### Mean nearest-neighbour distance, ionisation energy and electron affinity of single layers

This screening covered 9 single layers. Their mean nearest-neighbour distance, ionisation energy and electron affinity were computed with PBEsol+D3(BJ) in VASP and are collected in the table.

| crystal | mean nearest-neighbour distance (Å) | ionisation energy (eV) | electron affinity (eV) |
|---|---|---|---|
| SiS2 | 2.29 | 6.29 | 5.0 |
| GeSn2Se6 | 2.62 | 5.70 | 5.4 |
| GaInSe2 | 2.54 | 5.36 | 4.0 |
| AlGaIn2Se4 | 2.54 | 5.35 | 3.8 |
| GaTe | 2.52 | 5.33 | 3.8 |
| AlInSe2 | 2.54 | 5.30 | 3.7 |
| AlSe | 2.45 | 5.13 | 3.5 |
| Na2O | 2.28 | 2.49 | 1.5 |
| Cs2O | 2.80 | 2.03 | 1.1 |

Sorting the table by electron affinity shows the ionisation energy mostly increasing along with it. GeSn2Se6 goes against the trend when set beside SiS2. Its electron affinity is larger, 5.4 eV against 5.0 eV, while its ionisation energy is lower, 5.70 eV against 6.29 eV. The largest electron affinity in the table, 5.4 eV, is found for GeSn2Se6. At the other end, Cs2O has the smallest electron affinity, 1.1 eV.